Calculations with HSE06+D3(BJ), carried out in VASP 6.6.1, provided the band gap and ionisation energy of the 11 films that contain arsenic given in the table. The crystal structures were relaxed beforehand with r2SCAN.

```
crystal,crystal structure,film,band gap (eV),ionisation energy (eV)
BaAgAs(11-20),P6_3/mmc,6.8 Å,0.5,3.915
GaIn2Sb2As(010),Imm2,13.3 Å,0.6,4.829
In3Sb2As(100),I-4m2,6.8 Å,0.8,4.994
Ga2InSbAs2(11-20),P3m1,6.4 Å,0.9,5.309
AlIn2SbAs2(100),Imm2,6.5 Å,0.9,5.270
GaIn2SbAs2(010),Imm2,19.3 Å,1.0,4.911
BeSnAs2(110),I-42d,15.8 Å,1.0,5.277
InAs(110),zinc blende,12.9 Å,1.2,5.231
Al2InSb2As(010),Cm,8.7 Å,1.6,5.300
Ga4Sb3As(010),Cm,4.3 Å,1.7,5.329
Ga3In2As4P(11-20),R3m,4.1 Å,2.3,5.678
```

In general, a higher ionisation energy is accompanied by a larger band gap. This trend is not followed by Ga2InSbAs2(11-20) and InAs(110). For Ga2InSbAs2(11-20), the ionisation energy is 5.309 eV and the band gap is 0.9 eV, while for InAs(110) they are 5.231 eV and 1.2 eV. Thus the ionisation energy of Ga2InSbAs2(11-20) is higher, but its band gap is smaller. Although the ionisation energies of Ga2InSbAs2(11-20) and Ga4Sb3As(010) are almost equal, at 5.309 eV and 5.329 eV, their band gaps are clearly different, at 0.9 eV and 1.7 eV. With 5.678 eV, Ga3In2As4P(11-20) has the highest ionisation energy of all crystals in the table, whereas the ionisation energy of BaAgAs(11-20) is lowest, at 3.915 eV.